### Computed transverse speed of sound, mean nearest-neighbour distance and Young's modulus for crystals that contain selenium

Each row of the table is one of 14 crystals that contain selenium, and the columns give the transverse speed of sound, mean nearest-neighbour distance and Young's modulus. These values were obtained by calculation with MACE-MPA-0 in MACE.

| crystal | structure | transverse speed of sound (km/s) | mean nearest-neighbour distance (Å) | Young's modulus (GPa) |
|---|---|---|---|---|
| SnPb2TeSe2 | Immm | 1.6 | 3.099 | 49.4 |
| Pb6Se5S | C2/m | 1.7 | 3.064 | 56.6 |
| Sn4Pb2Se3S3 | P2/m | 1.8 | 2.990 | 55.5 |
| Cd2SeS | R-3m | 2.1 | 2.796 | 73.5 |
| ZrSnSe4 | Imma | 1.7 | 2.734 | 35.9 |
| MnCrSe2 | Imm2 | 2.1 | 2.668 | 64.5 |
| Mn3CdSe4 | P3m1 | 1.7 | 2.596 | 36.3 |
| Li8Se3S | Pm-3m | 3.3 | 2.554 | 65.0 |
| Li8SeS3 | Pm-3m | 3.9 | 2.507 | 70.2 |
| Cd2Cu2Ag2GeSnSe8 | C2 | 1.6 | 2.503 | 38.0 |
| NaLiAl2Se4 | C222_1 | 1.6 | 2.472 | 22.5 |
| Zn4TeSeS2 | P-42m | 2.3 | 2.444 | 66.2 |
| Zn2Be3CdTe3Se3 | P31m | 2.4 | 2.391 | 73.5 |
| NaBSe2 | Amm2 | 1.9 | 2.199 | 28.3 |

- A crystal with a higher Young's modulus will, more often than not, also have a higher transverse speed of sound.
- Not every pair follows this rule. SnPb2TeSe2 has a higher Young's modulus than NaBSe2 (49.4 GPa against 28.3 GPa), yet its transverse speed of sound is lower: 1.6 km/s against 1.9 km/s.
- A close match in Young's modulus does not mean a close match in transverse speed of sound. With 65.0 GPa and 66.2 GPa, Li8Se3S and Zn4TeSeS2 are nearly equal in Young's modulus, yet their transverse speed of sound is 3.3 km/s and 2.3 km/s.